Here we give the defect formation energy and density of states near the Fermi level of 14 point defects in crystals that contain silver. The values come from PBEsol calculations in GPAW.

| crystal | crystal structure | defect | defect formation energy (eV) | DOS within 0.4 eV of the Fermi level (states/eV per atom) |
|---|---|---|---|---|
| AgSbTe2 | R-3m | Ag interstitial, cell of 29 atoms | 1.1 | 0.28 |
| AlCu2Ag2 | I4mm | Al-on-Cu antisite (13-fold site), cell of 25 atoms | -0.7 | 0.26 |
| Al6Ag | C2/m | Ag-on-Al antisite (next to 3 Ag and 9 Al), cell of 28 atoms | -0.2 | 0.41 |
| AlAg | WC type | Al interstitial, +0.8% biaxial strain in the (0001) plane, cell of 37 atoms | 3.5 | 0.29 |
| Al3Cu2Ag | P2/m | Al vacancy (next to 4 Ag, 6 Al and 2 Cu), cell of 35 atoms | 0.6 | 0.32 |
| Cu2AgSn | Cmcm | Ag-on-Cu antisite, cell of 32 atoms | 0.1 | 0.28 |
| Li3Ag | Fm-3m | Ag vacancy, cell of 31 atoms | 0.8 | 0.37 |
| Al3Ag | Cmmm | Al-on-Ag antisite, cell of 32 atoms | 0.2 | 0.36 |
| Ag2AuSn | P4/mmm | Sn vacancy, cell of 31 atoms | 1.0 | 0.31 |
| Ag7Au | Pmm2 | Ag vacancy (site 1 of 7), cell of 31 atoms | 0.8 | 0.27 |
| CaAg | Cmcm | Ag-on-Ca antisite, cell of 24 atoms | 0.6 | 0.51 |
| Al3Cu3AgPt5 | P2/m | Cu-on-Al antisite (next to 4 Cu and 8 Pt), cell of 24 atoms | 1.7 | 0.24 |
| ZnAg3 | Cu3Au type | Zn-on-Ag antisite, cell of 32 atoms | 0.1 | 0.28 |
| Al9CuAgIr | P4mm | C interstitial, cell of 25 atoms | 0.8 | 0.34 |

The density of states near the Fermi level ranges from 0.24 states/eV per atom for the Cu-on-Al antisite in Al3Cu3AgPt5 to 0.51 states/eV per atom for the Ag-on-Ca antisite in CaAg. In this table, the density of states near the Fermi level and the defect formation energy show no clear relation.

The defects are neutral. Their energies are for atoms exchanged with the pure elements.